**Point defects in crystals that contain zinc: maximum gap near the Fermi level and maximum atomic spin moment**

Here are calculated values for 7 point defects in crystals that contain zinc, covering maximum gap near the Fermi level and maximum atomic spin moment, obtained with HSE06 using VASP 6.6.1. These calculations start from structures that had already been relaxed with r2SCAN.

```
crystal      crystal structure                        defect  max. gap near the Fermi level (eV)  max. spin moment of an atom (μB)
MgZn6Te2Se5                R3m    Fe-doped, cell of 42 atoms                                 1.1                               3.5
ZnTe                  wurtzite    Nb-doped, cell of 36 atoms                                 0.8                               1.9
ZnSiN2                  Pna2_1    Cu-doped, cell of 32 atoms                                 2.5                               0.7
ZnSe                  wurtzite     C-doped, cell of 36 atoms                                 1.9                               0.5
Zn2GaNO2                Cmc2_1    Cd-doped, cell of 36 atoms                                 1.0                               0.3
ZnO                  rock salt  Zn vacancy, cell of 31 atoms                                 2.3                               0.1
Cu2ZnSnS4                  I-4     C-doped, cell of 32 atoms                                 0.8                               0.0
```

There is no obvious connection between the maximum gap near the Fermi level and the maximum atomic spin moment across these crystals.